For 12 crystals that contain niobium, the mean nearest-neighbour distance and density were computed with MACE-MPA-0, using MACE. The results are given in the table. Keep in mind that the mean atomic mass is taken from the formula and is not an outcome of the calculations.

```
crystal             mean atomic mass (u)  mean nearest-neighbour distance (Å)  density (g/cm³)
CaNbVO6 (Cm)                       31.10                                1.874             3.79
NbCrN2 (P-6m2)                     43.23                                2.131             7.29
TiNbSiC (R3m)                      45.22                                2.283             5.48
Nb4C3N (Pm-3m)                     52.71                                2.241             7.78
Nb2Hg2O7 (Fd-3m)                   63.54                                2.087             7.67
NbFeCo3Cu3 (P-4m2)                 64.52                                2.545             8.81
TiTa2NbC4 (Cmmm)                   68.84                                2.206            10.41
TiNb3 (Fm-3m)                      81.65                                2.860             7.53
Ta4Nb2CN2 (P1)                    105.52                                2.168            12.70
TaNb3Sb2As2 (Cm)                  106.63                                2.669             9.08
YNbCoAu (Amm2)                    109.43                                2.617             9.52
Nb3Pt (Pm-3n)                     118.45                                2.674            11.23
```

The mean nearest-neighbour distance and the mean atomic mass tend to go together in this table: a larger mean nearest-neighbour distance usually comes with a higher mean atomic mass. Compare TiNbSiC with Ta4Nb2CN2. Although TiNbSiC has the larger mean nearest-neighbour distance (2.283 Å versus 2.168 Å), its mean atomic mass of 45.22 u is lower than the 105.52 u of Ta4Nb2CN2. Compare NbCrN2 and Ta4Nb2CN2. Their mean nearest-neighbour distances are almost equal, 2.131 Å and 2.168 Å, while the mean atomic mass is 43.23 u for NbCrN2 and 105.52 u for Ta4Nb2CN2.